This table holds the mean nearest-neighbour distance and electron affinity that I calculated for 10 films with (10-10) faces. The calculations were done with LDA in Quantum ESPRESSO.

| crystal | crystal structure | film | mean nearest-neighbour distance (Å) | electron affinity (eV) |
|---|---|---|---|---|
| Al4As3P(10-10) | – | 14 Å, P at the surface | 2.38 | 4.144 |
| InN(10-10) | wurtzite | 9.1 Å | 2.07 | 5.051 |
| GaAs(10-10) | – | 10 Å, As at the surface | 2.40 | 4.142 |
| Ga3SbAs2(10-10) | – | 10 Å, Sb at the surface | 2.44 | 4.141 |
| AlAs(10-10) | – | 14 Å, As at the surface | 2.41 | 4.124 |
| GaInO3(10-10) | P6_3/mmc | 8.6 Å | 1.95 | 5.152 |
| Ga3As2P(10-10) | – | 10 Å, P at the surface | 2.35 | 4.255 |
| Al4As3N(10-10) | – | 14 Å, N at the surface | 2.24 | 4.000 |
| Ga3As2N(10-10) | – | 10 Å, N at the surface | 2.18 | 4.873 |
| Al4SbAs3(10-10) | – | 14 Å, Sb at the surface | 2.45 | 4.041 |

Of all the crystals, GaInO3(10-10) has the largest electron affinity, at 5.152 eV, and Al4As3N(10-10) has the smallest, at 4.000 eV. Crystals with a larger mean nearest-neighbour distance mostly have a smaller electron affinity. GaAs(10-10) and Al4As3N(10-10) are an exception. GaAs(10-10) has the larger mean nearest-neighbour distance (2.40 Å against 2.24 Å). Yet its electron affinity is larger, at 4.142 eV against 4.000 eV.